Point defects in crystals that contain germanium compared by change in volume per atom, density of states near the Fermi level and distance to the site's neighbours

Each row of the table belongs to one of 7 point defects in crystals that contain germanium and shows its change in volume per atom, density of states near the Fermi level and distance to the site's neighbours, as the unnamed code calculates them with HSE12s.

| crystal | crystal structure | defect | change in volume (%) | DOS within 0.4 eV of the Fermi level (states/eV per atom) | mean distance to neighbours (Å) |
|---|---|---|---|---|---|
| BaMgAgGe2 | I-4m2 | In-doped, cell of 45 atoms | 1.155 | 0.24 | 2.8438 |
| TaGe2 | P6_222 | Sb-doped, cell of 27 atoms | 1.693 | 0.27 | 2.8510 |
| Mo3Ge | Pm-3n | Sb-doped, cell of 32 atoms | 1.252 | 0.41 | 2.7991 |
| Hf5Ge3 | P6_3/mcm | Sb-doped, cell of 32 atoms | 1.143 | 0.41 | 2.9823 |
| SrNi2Ge | P6_3/mmc | Ag-doped, cell of 32 atoms | 1.882 | 0.42 | 2.6050 |
| Ti4Co7Ge6 | Im-3m | 8.33% Sb | 1.990 | 0.47 | 2.4853 |
| V3Ge | Pm-3n | Sn-doped, cell of 32 atoms | 1.582 | 0.81 | 2.7315 |

The lowest density of states near the Fermi level belongs to In-doped BaMgAgGe2 (0.24 states/eV per atom), the highest density of states near the Fermi level to Sn-doped V3Ge (0.81 states/eV per atom). As a rule, the distance to the site's neighbours is smaller where the density of states near the Fermi level is higher. Compare Sb-doped Hf5Ge3 with In-doped BaMgAgGe2: the density of states near the Fermi level is 0.41 states/eV per atom for Sb-doped Hf5Ge3 and 0.24 states/eV per atom for In-doped BaMgAgGe2, while the distance to the site's neighbours is 2.9823 Å and 2.8438 Å. So the crystal with the higher density of states near the Fermi level here has the larger distance to the site's neighbours.